SIESTA was used with RPBE to calculate the formation energy and volume per atom of 7 crystals that contain zirconium. The table gives the results.

| crystal | formation energy (eV/atom) | volume per atom (Å³) |
|---|---|---|
| ZrGe2Sn (P-4m2) | 0.23 | 31.405 |
| Zr3Ta2Si3 (P6_3/mcm) | -0.77 | 18.209 |
| ZrNiGe2 (Pmn2_1) | -0.38 | 17.179 |
| ZrWSi (Ima2) | -0.40 | 17.015 |
| ZrHfSi4 (F222) | -0.50 | 16.670 |
| Sr3ZrHfTiO9 (Amm2) | -3.21 | 14.021 |
| Zr2HfTi2N5 (Immm) | -1.73 | 11.379 |

The volume per atom tends to follow the formation energy. It is mostly larger where the formation energy is higher. Check ZrWSi and Zr3Ta2Si3 for yourself. ZrWSi has the higher formation energy (-0.40 eV/atom, against -0.77 eV/atom for Zr3Ta2Si3), yet its volume per atom (17.015 Å³) is smaller than that of Zr3Ta2Si3 (18.209 Å³). ZrGe2Sn has the largest volume per atom in the table, at 31.405 Å³. Zr2HfTi2N5 has the smallest, at 11.379 Å³. Split the table in two. The 3 crystals that contain hafnium average 14.023 Å³ in volume per atom. The others average 20.952 Å³.

RPBE usually gives volumes slightly larger than measured. Densities therefore come out slightly too low.